Calculated work function and surface energy for films with (001) faces that contain silicon

The table lists the work function and surface energy of 10 films with (001) faces that contain silicon, all calculated with r2SCAN in the unnamed code.

```
crystal           crystal structure    film  work function (eV)  surface energy (J/m²)
ZrSi2(001)                     Cmcm   9.2 Å               4.371                   1.58
TiSiGe(001)                    C2/c  10.8 Å               3.851                   1.79
WMo2Si6(001)                   C222  19.7 Å               4.057                   2.05
TiNiSi(001)                    Pnma  10.4 Å               3.919                   2.83
NiPdSi2(001)                 P2_1/m  11.8 Å               4.622                   1.81
RuSi(001)                     P2_13  16.6 Å               4.653                   2.28
Ta2NbSi2Ge4(001)               C222   6.7 Å               4.344                   1.97
CoNiSi4(001)                   C2/m  12.9 Å               5.080                   1.99
SrSi2(001)                   P4_132   4.9 Å               3.311                   0.90
TiSi(001)                      Pnma  12.4 Å               4.106                   2.59
```

Across the table, the surface energy and the work function vary without a clear connection. For TiSiGe(001) the surface energy is 1.79 J/m² and the work function 3.851 eV. For NiPdSi2(001) the values are 1.81 J/m² and 4.622 eV, close in the first and clearly different in the second.